This table collects calculated maximum atomic spin moment and mean nearest-neighbour distance for 21 films with (100) faces. The calculations were carried out in GPAW with PBE.

```
crystal         crystal structure                     film  max. spin moment of an atom (μB)  mean nearest-neighbour distance (Å)
TiVO4(100)                   Cmmm                    9.8 Å                              0.99                                 1.87
Mn2GaSi(100)               Pmn2_1                    5.8 Å                              3.19                                 2.45
AlCo(100)                       –   8 Å, Al at the surface                              1.12                                 2.44
TiBrCl(100)                P4/nmm                    9.2 Å                              1.47                                 2.62
MnAlGe(100)                     –  10 Å, Mn at the surface                              2.65                                 2.51
Al2Co3Si(100)                   –   8 Å, Si at the surface                              1.20                                 2.40
CrGeTe2(100)                 Pnnm                    6.8 Å                              3.36                                 2.74
CaTiBePb2(100)             P4/nmm                    4.5 Å                              1.02                                 2.72
YMnAs2(100)                P4/nmm                    3.9 Å                              2.17                                 2.52
MnP(100)                     Pnma                   10.4 Å                              2.48                                 2.29
SrFe2As2(100)              I4/mmm                    6.0 Å                              2.21                                 2.51
LaMnSi(100)                P4/nmm                    8.0 Å                              2.14                                 2.55
FeCoB2(100)                Pmn2_1                    4.5 Å                              1.93                                 1.94
FeCo(100)                    C2/m                   12.7 Å                              2.92                                 2.42
FeCl2(100)                 rutile                    8.9 Å                              3.44                                 2.42
MnGeSn(100)                P4/nmm                    6.5 Å                              2.69                                 2.57
VO2(100)                   rutile                    4.6 Å                              1.02                                 1.81
MoO2(100)                P4_2/mnm                   11.7 Å                              1.78                                 1.97
CeAsS(100)                 P4/nmm                    3.9 Å                              0.65                                 2.65
MnGaNi2(100)               I4/mmm                    7.6 Å                              3.78                                 2.48
CrFeBP(100)                Pmn2_1                    5.1 Å                              2.05                                 2.12
```

Of the crystals in the table, MnGaNi2(100) has the largest maximum atomic spin moment (3.78 μB) and CeAsS(100) has the smallest maximum atomic spin moment (0.65 μB). In this table there is no clear relationship between the mean nearest-neighbour distance and the maximum atomic spin moment. The 3 crystals that contain titanium have a mean maximum atomic spin moment of 1.16 μB, whereas the others have a mean of 2.27 μB.